**Surface energy and mean nearest-neighbour distance computed for films that contain silicon**

We calculated the surface energy and mean nearest-neighbour distance of 16 films that contain silicon with PBEsol, using Quantum ESPRESSO. The results are listed below.

```
crystal            crystal structure    film  surface energy (J/m²)  mean nearest-neighbour distance (Å)
Ta2MoSi6(001)                   C222   6.5 Å                   2.54                                2.555
ZrPtSi(110)             half-Heusler   8.6 Å                   2.18                                2.527
CaSi2(11-20)                    R-3m   3.9 Å                   0.95                                2.499
TiSi2(001)                      Fddd   8.5 Å                   2.16                                2.499
HfSi2(001)                      Cmcm   3.6 Å                   1.84                                2.493
TiIrSi2(010)                  P2_1/m   4.0 Å                   1.68                                2.484
Pd2SiGe(010)                  P2_1/m   5.2 Å                   1.40                                2.403
RuSi(001)                      P2_13   9.4 Å                   2.43                                2.398
NiSi2(111)                  fluorite  12.4 Å                   1.20                                2.315
CoNiSi2Ge2(11-20)               R-3m   3.9 Å                   1.42                                2.278
CoNiSi4(101)                  P4/mmm   6.2 Å                   1.50                                2.274
Ni2SiGe(010)                  Pmc2_1   5.7 Å                   2.23                                2.260
TiNiSi(110)             half-Heusler   3.9 Å                   2.48                                2.259
Si6SnC(11-20)                    R3m   7.5 Å                   0.89                                2.116
Si5GeC2(11-20)                   R3m   6.5 Å                   0.94                                2.063
SiGeO4(001)                  P-42_1m  11.2 Å                   2.62                                1.797
```

Of all entries, Ta2MoSi6(001) has the largest mean nearest-neighbour distance (2.555 Å) and SiGeO4(001) the smallest mean nearest-neighbour distance (1.797 Å). The surface energy does not follow the mean nearest-neighbour distance in any clear way here. CoNiSi2Ge2(11-20) and TiNiSi(110) have nearly the same mean nearest-neighbour distance, 2.278 Å and 2.259 Å, but clearly different surface energies: 1.42 J/m² and 2.48 J/m².